The table below gives the calculated mean nearest-neighbour distance and transverse speed of sound of 10 crystals of two elements, obtained with rVV10 in the unnamed plane-wave code. The mean atomic mass follows from the formula alone and needs no calculation.

| crystal | mean nearest-neighbour distance (Å) | mean atomic mass (u) | transverse speed of sound (km/s) |
|---|---|---|---|
| BN (wurtzite) | 1.57 | 12.4 | 10.5 |
| V2O5 (P-1) | 1.69 | 26.0 | 2.9 |
| Nb2O5 (C2/m) | 1.88 | 38.0 | 3.4 |
| Ta2O5 (C2/m) | 1.93 | 63.1 | 2.8 |
| TiN (rock salt) | 2.14 | 30.9 | 5.8 |
| SnO (Pnma) | 2.16 | 67.4 | 1.4 |
| ZrN (rock salt) | 2.31 | 52.6 | 4.5 |
| MnAu (CsCl type) | 2.80 | 126.0 | 1.6 |
| GeTe (R3m) | 2.87 | 100.1 | 1.9 |
| GeTe (rock salt) | 3.05 | 100.1 | 2.5 |

Of these crystals, BN has the highest transverse speed of sound, at 10.5 km/s, whilst SnO has the lowest transverse speed of sound, at 1.4 km/s. In most cases a crystal with a higher mean atomic mass has a lower transverse speed of sound. The tendency does not hold for ZrN against V2O5: the mean atomic mass is higher for ZrN (52.6 u against 26.0 u), whereas its transverse speed of sound is higher (4.5 km/s against 2.9 km/s). Averaged over the 3 crystals that contain nitrogen, the transverse speed of sound is 6.9 km/s. For the others it is 2.4 km/s.